Mean nearest-neighbour distance and band gap of crystals of space group P-43m

The table below lists the mean nearest-neighbour distance and band gap of 16 crystals of space group P-43m, as calculated with PBEsol in GPAW 26.7.0. With PBEsol, calculated band gaps usually fall below the measured values.

\begin{tabular}{lrr}
\hline
crystal & mean nearest-neighbour distance (Å) & band gap (eV) \\
\hline
Si3C5 & 1.735 & 1.225 \\
Si4GeSn3 & 2.501 & 0.000 \\
CaLi3GaTe4 & 2.730 & 0.615 \\
Si3GeC4 & 1.905 & 1.514 \\
Mg4Ag4Bi3Sb & 2.832 & 0.000 \\
Ti4PdPt3Sn4 & 2.646 & 0.739 \\
Nb4Co4SiGe3 & 2.429 & 1.013 \\
AlIn3P4 & 2.444 & 1.208 \\
NaLi7Se4 & 2.609 & 2.920 \\
W3SiC4 & 1.934 & 0.000 \\
Ga4SbAs3 & 2.499 & 0.000 \\
Si7Ge & 2.364 & 0.280 \\
Cs4SnS4 & 2.888 & 2.315 \\
ZrTi3Ni4Sn4 & 2.552 & 0.466 \\
Si4Ge3C & 2.148 & 0.000 \\
NaAg3I4 & 2.836 & 1.686 \\
\hline
\end{tabular}

No consistent connection is found between the band gap and the mean nearest-neighbour distance of the crystals listed. Although the band gap of Si3C5 (1.225 eV) is close to that of AlIn3P4 (1.208 eV), their mean nearest-neighbour distance differs clearly: 1.735 Å against 2.444 Å.